Listed below are the maximum atomic spin moment and formation energy of 17 crystals of space group Fm-3m, as calculated with PBE using GPAW 26.7.0.

```
crystal	max. spin moment of an atom (μB)	formation energy (eV/atom)
La2FeCoO6	3.59	-2.28
Sr2ZnReO6	0.73	-2.13
RbKCo2F6	2.54	-2.13
Ba2ZnReO6	0.72	-2.13
Sr2MnCoO6	2.72	-1.92
Ba2ZnOsO6	1.23	-1.89
K6MnCl8	4.37	-1.83
VMoCl2F6	2.20	-1.69
Tl3RuF6	0.83	-1.68
Li6NiCl8	1.50	-1.62
Li6CoCl8	2.45	-1.59
FeNi3	2.83	0.02
Fe3W	2.57	0.04
FeCu3	2.77	0.17
Cu3Ru	1.14	0.32
FeAg3	2.97	0.33
CrMoTe6	2.49	0.41
```

No clear relation between the maximum atomic spin moment and the formation energy is apparent in this table. Of the crystals listed, CrMoTe6 has the highest formation energy (0.41 eV/atom) and La2FeCoO6 the lowest formation energy (-2.28 eV/atom). The calculations do not establish that each of these crystals can be made, and several are known only as hypothetical structures.